Crystals of space group I4/mmm that contain sulfur: density and band gap

For 16 crystals of space group I4/mmm that contain sulfur, the density and band gap were computed at the r2SCAN level with GPAW 26.7.0. The results are collected in the table.

```
crystal	density (g/cm³)	band gap (eV)
Na2HgS2	3.972	1.95
BaAg2S2	6.045	1.32
BaCu2S2	5.642	0.71
Pb4TeSe2S	7.904	0.42
CdPb3Se2S2	7.503	0.29
InS	4.205	0.20
BaAu2S2	8.686	0.19
Ga2Cu2Se3S	6.291	0.00
Sb2TeS2	5.639	0.00
Sn4PbTe4S	6.525	0.00
Ga3SbS4	4.845	0.00
Ge3Te2S	5.756	0.00
BeCu2S2	4.569	0.00
W2S5O	4.932	0.00
Ga2Cu2SeS3	5.568	0.00
Cd3PbSe2S2	6.874	0.00
```

Of all entries, the density is highest for BaAu2S2 (8.686 g/cm³) and lowest for Na2HgS2 (3.972 g/cm³). No systematic connection is found between the band gap and the density of the crystals listed. When the 4 crystals that contain lead are taken separately, their mean density is 7.202 g/cm³, against 5.513 g/cm³ for all others.